For 6 films with (0001) faces that contain oxygen, band gap, ionisation energy and mean nearest-neighbour distance were calculated with PBE using Quantum ESPRESSO. The results are tabulated below.

| crystal | crystal structure | film | band gap (eV) | ionisation energy (eV) | mean nearest-neighbour distance (Å) |
|---|---|---|---|---|---|
| LiTaO3(0001) | R-3 | 4.8 Å | 4.5 | 6.6 | 1.9406 |
| ScInO3(0001) | R-3 | 19.4 Å | 2.8 | 6.1 | 2.0820 |
| MgSnO3(0001) | R-3 | 19.0 Å | 2.7 | 6.1 | 2.0371 |
| Mg3Zn2O5(0001) | – | 11 Å, Zn at the surface | 2.0 | 5.8 | 2.0338 |
| Ga2O3(0001) | R-3c | 4.5 Å | 2.3 | 6.2 | 1.8452 |
| SiO2(0001) | P3_121 | 7.3 Å | 3.5 | 8.4 | 1.5898 |

- ScInO3(0001) has the largest mean nearest-neighbour distance in the table, 2.0820 Å. The smallest mean nearest-neighbour distance, 1.5898 Å, belongs to SiO2(0001).
- Crystals with a higher ionisation energy mostly have a smaller mean nearest-neighbour distance.
- The trend does not hold for ScInO3(0001) and Mg3Zn2O5(0001). With 6.1 eV against 5.8 eV, the ionisation energy of ScInO3(0001) is higher, while its mean nearest-neighbour distance, 2.0820 Å against 2.0338 Å, is larger.